For 6 films with (11-20) faces that contain selenium I have computed the electron affinity, band gap and ionisation energy with HSE06, using VASP 6.6.1. The results are collected in the table below. The atomic positions and cell shapes are those obtained by an earlier relaxation with PBE.

```
crystal          crystal structure   film  electron affinity (eV)  band gap (eV)  ionisation energy (eV)
ZnHgSeS(11-20)                P3m1  6.2 Å                   4.002           2.51                   6.513
HgCdSe2(11-20)                P3m1  6.6 Å                   4.138           2.12                   6.257
ZnHgTeSe(11-20)                R3m  4.4 Å                   3.480           2.52                   6.001
CdPbTeSe(11-20)                R3m  4.4 Å                   2.976           2.73                   5.704
Pb2TeSe(11-20)                R-3m  9.0 Å                   3.597           1.58                   5.175
GeSnTeSe(11-20)                R3m  6.4 Å                   4.112           0.95                   5.060
```

- There is a tendency, though not a strict one, for the electron affinity to decrease as the band gap increases.
- I note an exception in ZnHgSeS(11-20) and Pb2TeSe(11-20). Although ZnHgSeS(11-20) has a larger band gap (2.51 eV) than Pb2TeSe(11-20) (1.58 eV), its electron affinity of 4.002 eV is larger than the 3.597 eV found for Pb2TeSe(11-20).
- Averaged over the 3 crystals that contain mercury, the band gap is 2.38 eV. For the remaining crystals the mean is 1.75 eV.